The 11 films that contain mercury below are listed with their surface energy and band gap, computed by PBEsol in GPAW 26.7.0.

| crystal | crystal structure | film | surface energy (J/m²) | band gap (eV) |
|---|---|---|---|---|
| ZnHgTeSe(11-20) | P3m1 | 4.3 Å | 0.20 | 1.99 |
| Zn2HgTe3(11-20) | P3m1 | 4.4 Å | 0.22 | 1.90 |
| Mg2ZnHg2Te5(010) | Cm | 6.8 Å | 0.29 | 1.48 |
| MgCd2HgSe4(010) | Cm | 10.7 Å | 0.35 | 1.27 |
| Cd2HgTe2Se(11-20) | P3m1 | 6.8 Å | 0.26 | 1.18 |
| HgCdTe2(11-20) | R3m | 6.9 Å | 0.25 | 1.07 |
| HgSe(10-10) | P3_121 | 9.8 Å | 0.35 | 1.01 |
| Mg2Hg(100) | Pnma | 12.2 Å | 0.74 | 0.00 |
| CdNiHg2Pb2(11-20) | R-3m | 9.3 Å | 0.56 | 0.00 |
| MgHg2(101) | I4/mmm | 10.5 Å | 0.70 | 0.00 |
| HgSnN2(11-20) | P3m1 | 3.5 Å | 0.57 | 0.00 |

Extremes of surface energy: maximum 0.74 J/m² (Mg2Hg(100)), minimum 0.20 J/m² (ZnHgTeSe(11-20)). The table shows a broad inverse relation between band gap and surface energy: a larger band gap usually accompanies a lower surface energy. Counter to this, Mg2ZnHg2Te5(010) combines a larger band gap than HgCdTe2(11-20) (1.48 eV against 1.07 eV) with a higher surface energy (0.29 J/m² against 0.25 J/m²). Crystals that contain tellurium (5 in the table) average 0.24 J/m² in surface energy, against 0.54 J/m² for the others.